Calculations with PBE+D3(BJ) in VASP gave the defect formation energy and gap between filled and empty levels shown below for 6 point defects in crystals that contain selenium.

| crystal | crystal structure | defect | defect formation energy (eV) | gap between filled and empty levels (eV) |
|---|---|---|---|---|
| WSeS | P-6m2 | W vacancy (next to 6 Se), cell of 23 atoms | 4.8 | 0.00 |
| MoTeSe | P-6m2 | Se-on-Mo antisite (next to 6 Se), cell of 24 atoms | 4.3 | 0.00 |
| Bi5SbTe5Se | P3m1 | Sb interstitial, cell of 37 atoms | 2.2 | 0.00 |
| SnSeS | P-3m1 | Se-on-S antisite, cell of 24 atoms | 0.2 | 0.74 |
| BiSb3Te4Se2 | Pm | Bi-on-Sb antisite (site 1 of 3), cell of 30 atoms | -0.3 | 0.07 |
| Ga3InSe2S2 | P3m1 | S-on-Se antisite (next to 3 In), cell of 32 atoms | -0.4 | 0.85 |

Most crystals with a larger gap between filled and empty levels show a lower defect formation energy. One exception is the Se-on-S antisite in SnSeS against the Bi-on-Sb antisite in BiSb3Te4Se2: the Se-on-S antisite in SnSeS has the larger gap between filled and empty levels (0.74 eV against 0.07 eV), yet its defect formation energy is higher (0.2 eV against -0.3 eV). Mean gap between filled and empty levels: 0.53 eV for the 3 crystals that contain sulfur, 0.02 eV for the rest. The energies given are for neutral defects. Atoms added or removed are exchanged with the pure elements.